## Calculated bulk modulus, transverse speed of sound, volume per atom and longitudinal speed of sound of crystals of space group Pmm2

The bulk modulus, transverse speed of sound, volume per atom and longitudinal speed of sound of 14 crystals of space group Pmm2 were computed at the PET-OMat-S level with UPET. The table below gives the results.

| crystal | bulk modulus (GPa) | transverse speed of sound (km/s) | volume per atom (Å³) | longitudinal speed of sound (km/s) |
|---|---|---|---|---|
| MnFe2CoNi8 | 170 | 3.25 | 11.095 | 5.81 |
| Co3Cu2AgSn2 | 116 | 2.08 | 14.386 | 4.26 |
| MoGeSnC | 90 | 1.92 | 19.368 | 4.35 |
| Fe2Ni3Pt3 | 144 | 2.48 | 13.099 | 4.32 |
| AlIn5As6 | 51 | 2.32 | 28.512 | 4.14 |
| AlGa3P3N | 90 | 3.79 | 17.989 | 6.49 |
| Hf3V5N8 | 272 | 3.83 | 9.786 | 6.92 |
| MnFe2Ni5Pt4 | 177 | 2.65 | 12.759 | 4.75 |
| Si2SnC | 90 | 2.53 | 17.888 | 5.41 |
| Fe3CoAg4Pt4 | 141 | 2.05 | 15.174 | 4.04 |
| ZrVSiGe | 118 | 2.84 | 16.482 | 5.50 |
| Cd4TeSe2S | 43 | 1.71 | 30.366 | 3.48 |
| Ni2PtSi | 210 | 1.76 | 12.209 | 4.72 |
| IrMoSiGe | 209 | 2.30 | 14.302 | 5.06 |

- In general, the bulk modulus was lower where the volume per atom was larger.
- IrMoSiGe (volume per atom 14.302 Å³, bulk modulus 209 GPa) and MnFe2CoNi8 (volume per atom 11.095 Å³, bulk modulus 170 GPa) did not fit: the crystal with the larger volume per atom had the higher bulk modulus.
- With an almost equal volume per atom, at 14.386 Å³ and 14.302 Å³, Co3Cu2AgSn2 and IrMoSiGe still differed in the bulk modulus, at 116 GPa and 209 GPa.
- The largest volume per atom in the table belonged to Cd4TeSe2S (30.366 Å³), the smallest to Hf3V5N8 (9.786 Å³).